# Calculated minimum direct gaps of crystals that contain selenium

For 13 crystals that contain selenium, the minimum direct gaps were calculated with LDA using GPAW 26.7.0. The results are collected in the following table. The geometries were not relaxed in these calculations but taken from an earlier relaxation with r2SCAN. The column for mean atomic mass requires no calculation of the kind described above. It is determined by the formula.

\begin{tabular}{lrr}
\hline
crystal & mean atomic mass (u) & minimum direct gap (eV) \\
\hline
Pb4TeSe2S (C2/m) & 143 & 0.37 \\
KFeSe2 (C2/c) & 63 & 0.49 \\
Zn2SeS (P-4m2) & 60 & 1.38 \\
ScAgSe2 (I-42d) & 78 & 1.91 \\
Mg2SeS (R-3m) & 40 & 2.51 \\
Zn3BeSeS3 (R3m) & 48 & 2.21 \\
Zn2HgSe2S (Imm2) & 87 & 0.24 \\
Pb5Se4S (Immm) & 138 & 0.32 \\
Li3AlGa2Se3S3 (Cm) & 43 & 0.99 \\
BeSe (NiAs type) & 44 & 2.71 \\
Zn3CdSeS3 (R3m) & 60 & 1.24 \\
Zn6Te3Se2S (P3m1) & 80 & 0.22 \\
MgZn2Se2S (Imm2) & 58 & 1.55 \\
\hline
\end{tabular}

The largest minimum direct gap in the table belongs to BeSe, at 2.71 eV. The smallest belongs to Zn6Te3Se2S, at 0.22 eV. Crystals with a higher mean atomic mass tend to have a smaller minimum direct gap. ScAgSe2 and Li3AlGa2Se3S3 run against this tendency. ScAgSe2 has the higher mean atomic mass of the two (78 u against 43 u), yet its minimum direct gap is larger (1.91 eV against 0.99 eV).